**Crystals with the cubic perovskite structure: band gap and mean nearest-neighbour distance**

Below, the table shows the band gap and mean nearest-neighbour distance of 10 crystals with the cubic perovskite structure, as we calculate them with r2SCAN in the unnamed plane-wave code. We do not calculate the mean atomic mass. We take it from the formula of each crystal.

```json
[
  {"crystal": "HfSnO3", "mean atomic mass (u)": 69.04, "band gap (eV)": 2.12, "mean nearest-neighbour distance (Å)": 2.2307},
  {"crystal": "SrTaO3", "mean atomic mass (u)": 63.31, "band gap (eV)": 0.00, "mean nearest-neighbour distance (Å)": 2.1825},
  {"crystal": "BaTiS3", "mean atomic mass (u)": 56.28, "band gap (eV)": 0.00, "mean nearest-neighbour distance (Å)": 2.6096},
  {"crystal": "CaHfO3", "mean atomic mass (u)": 53.31, "band gap (eV)": 4.30, "mean nearest-neighbour distance (Å)": 2.2100},
  {"crystal": "LuAlO3", "mean atomic mass (u)": 49.99, "band gap (eV)": 3.63, "mean nearest-neighbour distance (Å)": 1.9787},
  {"crystal": "BaTiO3", "mean atomic mass (u)": 46.64, "band gap (eV)": 2.17, "mean nearest-neighbour distance (Å)": 2.1625},
  {"crystal": "SrTiO3", "mean atomic mass (u)": 36.70, "band gap (eV)": 2.26, "mean nearest-neighbour distance (Å)": 2.1153},
  {"crystal": "KFeF3", "mean atomic mass (u)": 30.39, "band gap (eV)": 0.00, "mean nearest-neighbour distance (Å)": 2.2181},
  {"crystal": "CaTiO3", "mean atomic mass (u)": 27.19, "band gap (eV)": 2.32, "mean nearest-neighbour distance (Å)": 2.0854},
  {"crystal": "MgTiO3", "mean atomic mass (u)": 24.03, "band gap (eV)": 2.49, "mean nearest-neighbour distance (Å)": 2.0612}
]
```

The mean nearest-neighbour distance ranges from 1.9787 Å for LuAlO3 up to 2.6096 Å for BaTiS3. As a rule, the table shows a smaller mean nearest-neighbour distance for crystals whose band gap is larger. The trend breaks for CaHfO3 and SrTiO3. Although the band gap of CaHfO3 is larger (4.30 eV, compared with 2.26 eV for SrTiO3), the mean nearest-neighbour distance of CaHfO3 is larger (2.2100 Å, compared with 2.1153 Å). We see a steady rise of the mean nearest-neighbour distance along MgTiO3 2.0612 Å, CaTiO3 2.0854 Å, SrTiO3 2.1153 Å, BaTiO3 2.1625 Å, where each step swaps one element for the next heavier member of its group.